Computed mean nearest-neighbour distances of crystals that contain carbon

The following table covers 20 crystals that contain carbon. It shows their calculated mean nearest-neighbour distances, obtained with PET-OMat-S+D3(BJ) in UPET 0.3.1. The mean atomic mass follows from the formula alone. No calculation of the crystal is needed for it.

```
crystal            mean atomic mass (u)  mean nearest-neighbour distance (Å)
H6CNF (R3m)                         5.7                                 1.13
H4CN2O (Pnma)                       7.5                                 1.09
H4CSN2 (Pmc2_1)                     9.5                                 1.15
H3C8NOF2 (P2_1/c)                  11.1                                 1.23
CO2 (Cmce)                         14.7                                 1.17
CO2 (Pa-3)                         14.7                                 1.17
NaCO2 (P2_1/c)                     16.7                                 1.53
Na2CO3 (C2/m)                      17.7                                 1.67
SiC (R3m)                          20.0                                 1.88
KCO2 (C2/m)                        20.8                                 1.64
CS2 (rutile)                       25.4                                 1.55
Na4SiCS6 (C2)                      27.0                                 2.20
SeC2S2N2 (Pnma)                    27.9                                 1.47
Ge2CO6 (C222)                      28.1                                 1.55
CCl4 (C2/c)                        30.8                                 1.78
SiSnC2 (P-4m2)                     42.7                                 1.98
Ag2CO3 (P2_1/m)                    46.0                                 1.61
SiSn3C4 (P-43m)                    54.0                                 2.02
Rb2PtC2 (P-3m1)                    78.0                                 2.16
Te2C (rutile)                      89.1                                 1.92
```

The mean nearest-neighbour distance is largest for Na4SiCS6 (2.20 Å) and smallest for H4CN2O (1.09 Å). For most crystals here, the mean atomic mass and the mean nearest-neighbour distance change in the same direction. A higher mean atomic mass usually comes with a larger mean nearest-neighbour distance. Not every pair fits. Compare SeC2S2N2 (mean atomic mass 27.9 u, mean nearest-neighbour distance 1.47 Å) with Na2CO3 (mean atomic mass 17.7 u, mean nearest-neighbour distance 1.67 Å). The mean atomic mass is higher for SeC2S2N2, and yet the mean nearest-neighbour distance is smaller.